The defect formation energy, outward shift of the neighbours and maximum shift of a host atom of 10 point defects in crystals that contain silicon were calculated with SevenNet-l3i5 in SevenNet, and the results are collected in the following table.

```
crystal     crystal structure                                                defect  defect formation energy (eV)  mean outward shift of neighbours (Å)  max. shift of a host atom (Å)
Si4GeSn                  Imm2                   Sn-on-Ge antisite, cell of 30 atoms                         0.512                                  0.14                           0.15
Si4Sn3                    R3m            Si vacancy (site 8 of 8), cell of 41 atoms                        -0.418                                 -0.49                           2.09
Si3GeSn2N8                 Pm     Si-on-Sn antisite (site 2 of 2), cell of 28 atoms                        -3.580                                 -0.25                           0.33
TiPt7Si8                   Pm            Si vacancy (site 2 of 8), cell of 31 atoms                         0.800                                  0.02                           0.18
TiSi2O6                  C222                          Si vacancy, cell of 35 atoms                        13.230                                 -0.29                           1.21
TiSi3O8                  Cmmm             O vacancy (site 2 of 3), cell of 23 atoms                         5.348                                  0.05                           0.20
Si9Ge                     R3m            Si vacancy (site 8 of 9), cell of 29 atoms                         1.763                                 -0.57                           2.06
ZrSiO4                  F-43m                           O vacancy, cell of 23 atoms                         5.766                                 -0.35                           0.35
BaAlCdSi2                P3m1  Si vacancy (next to 1 Al and 3 Cd), cell of 29 atoms                        -0.132                                 -0.05                           0.09
Si2Ge3Sn                 Imm2                   Si-on-Sn antisite, cell of 30 atoms                        -0.080                                 -0.19                           0.21
```

- The maximum shift of a host atom ranges from 0.09 Å for the Si vacancy in BaAlCdSi2 up to 2.09 Å for the Si vacancy in Si4Sn3.
- If we order the crystals by maximum shift of a host atom, the outward shift of the neighbours mostly decreases along the list, so a larger maximum shift of a host atom tends to come with a smaller outward shift of the neighbours.
- A case that runs against it is the O vacancy in TiSi3O8, whose maximum shift of a host atom of 0.20 Å exceeds the 0.09 Å of the Si vacancy in BaAlCdSi2, while its outward shift of the neighbours of 0.05 Å is larger than the value for the Si vacancy in BaAlCdSi2, -0.05 Å.

The defects are neutral, and their energies refer to atoms exchanged with the pure elements.